## Table: effective electron mass and minimum direct gap for crystals of four elements

For 7 crystals of four elements, the effective electron mass and minimum direct gap were computed with vdW-DF in SIESTA 5.4.2. The table shows them. The structures used here were relaxed beforehand with PBEsol. The mean atomic mass is not an output of the calculations but is fixed by the formula.

```
crystal      structure  electron mass (mₑ)  minimum direct gap (eV)  mean atomic mass (u)
LaCN2Cl         P2_1/m               3.735                    3.493                 42.88
ZrHf2Ge2O10        R3m               0.777                    2.158                 50.23
NaLiBi2O6           R3               0.540                    0.657                 54.39
MgZnSn2O4           Pm               0.453                    1.844                 48.89
K3Ta2NbO9       P4/mmm               0.409                    2.295                 47.74
Si3Ge3SnC           Cm               0.268                    0.401                 54.11
BaAl2SnO6          R32               0.230                    0.424                 40.60
```

The minimum direct gap is largest for LaCN2Cl (3.493 eV) and smallest for Si3Ge3SnC (0.401 eV). Crystals with a larger minimum direct gap mostly have a larger effective electron mass as well, though not without exceptions. Not every pair follows the tendency. K3Ta2NbO9 has a larger minimum direct gap than NaLiBi2O6 (2.295 eV against 0.657 eV), yet its effective electron mass of 0.409 mₑ is smaller than the 0.540 mₑ of NaLiBi2O6. Calculations of this kind do not show whether all of these crystals can be made, and some of them exist only on paper.